Lattice parameter a and density of states near the Fermi level of crystals of space group P-3m1 that contain carbon

The table lists lattice parameter a and density of states near the Fermi level for 8 crystals of space group P-3m1 that contain carbon. All values were calculated with rev-vdW-DF2 in CP2K.

```
crystal	a (Å)	DOS within 0.2 eV of the Fermi level (states/eV per atom)
ZrHf2C3	3.29	0.14
Zr2HfC3	3.31	0.15
Zr2TiC3	3.25	0.15
ZrNb2C3	3.23	0.31
Zr3C2	3.33	0.51
Ta3C2	3.12	0.56
Nb3C2	3.15	0.57
Ti3C2	3.08	0.65
```

- Of all entries, Zr3C2 has the largest lattice parameter a (3.33 Å) and Ti3C2 the smallest (3.08 Å).
- On the whole, density of states near the Fermi level runs against lattice parameter a: where the lattice parameter a is larger, the density of states near the Fermi level tends to be lower.
- Zr3C2 and Zr2TiC3 go against this: Zr3C2 has the larger lattice parameter a of the two (3.33 Å against 3.25 Å), yet its density of states near the Fermi level is higher, 0.51 states/eV per atom against 0.15 states/eV per atom.